Data brief on crystals that contain potassium: band gap and maximum zone-centre phonon frequency without LO shift

I ran PBE calculations in VASP on 11 crystals that contain potassium, and the table below collects their band gap and maximum zone-centre phonon frequency without LO shift.

| crystal | band gap (eV) | max. phonon at Γ, no LO shift (cm⁻¹) |
|---|---|---|
| KBiO3 (cubic perovskite) | 0.00 | 499.3 |
| K2TaSbO6 (Fm-3m) | 2.24 | 838.4 |
| K2NaInAs2 (Ibam) | 0.60 | 195.7 |
| KTi2BiO6 (P4/mmm) | 1.81 | 711.8 |
| KCaF3 (cubic perovskite) | 6.13 | 401.8 |
| KZr2BiO6 (P4/mmm) | 2.01 | 742.5 |
| KLiSO4 (P6_3) | 5.35 | 1128.9 |
| K3Mo2Cl9 (P6_3/mmc) | 0.90 | 340.5 |
| K2SnAs2S6 (P-3) | 1.01 | 382.9 |
| KYS2 (R-3m) | 2.36 | 264.3 |
| KTlI2 (P4/mmm) | 2.60 | 92.8 |

Across this table, knowing the band gap says little about the maximum zone-centre phonon frequency without LO shift.